The table lists 10 crystals of 5 elements with their formation energy and mean nearest-neighbour distance, calculated with PBEsol in GPAW 26.7.0.

```
crystal        structure  formation energy (eV/atom)  mean nearest-neighbour distance (Å)
NaScHfTiO6         F-43m                       -2.74                                2.095
SrHfNbPbO6         F-43m                       -2.70                                2.183
BaSrZrPbO6         F-43m                       -2.56                                2.248
CaHfSnPbO6          Pmm2                       -2.38                                2.117
ZrCuAgHgS4           I-4                       -0.63                                2.358
Zn2CdHgTe2Se2       Pmm2                       -0.41                                2.564
Rb2K2Al3GaH16       C2/m                       -0.14                                1.896
AlIn2TlSbAs3          Cm                       -0.12                                2.585
MgZnBiSbN4         I-4m2                        0.25                                2.276
Si4GeSnPbC5           Cm                        0.42                                1.982
```

Knowing the mean nearest-neighbour distance of a crystal in this table says little about its formation energy. Among these crystals, NaScHfTiO6 has the lowest formation energy, -2.74 eV/atom, while that of Si4GeSnPbC5 is highest, 0.42 eV/atom. The 4 crystals that contain oxygen have a mean formation energy of -2.60 eV/atom, the others one of -0.10 eV/atom.